The mean nearest-neighbour distances given here for 8 crystals that contain oxygen are results of SevenNet-0+D3(BJ) calculations run in SevenNet 0.13.0. The mean atomic mass column is derived from the formula, not from the calculations.

```
crystal    structure  mean nearest-neighbour distance (Å)  mean atomic mass (u)
LiScO2      I4_1/amd                               2.1052                    21
Li2Nb4O11       C2/m                               1.8655                    33
TiSiO4          Cmmm                               1.8174                    23
SrBi2O6        P-31m                               2.1886                    67
SrLaScO4        I4mm                               2.1486                    48
La2ScAlO6        R-3                               2.0312                    45
SiO2              C2                               1.6245                    20
CaZrAl2O6        R32                               1.9383                    28
```

The mean nearest-neighbour distance ranges from 1.6245 Å for SiO2 to 2.1886 Å for SrBi2O6. Crystals with a larger mean nearest-neighbour distance tend to have a higher mean atomic mass. LiScO2 has a larger mean nearest-neighbour distance than Li2Nb4O11, 2.1052 Å against 1.8655 Å. Its mean atomic mass is nevertheless lower, 21 u against 33 u.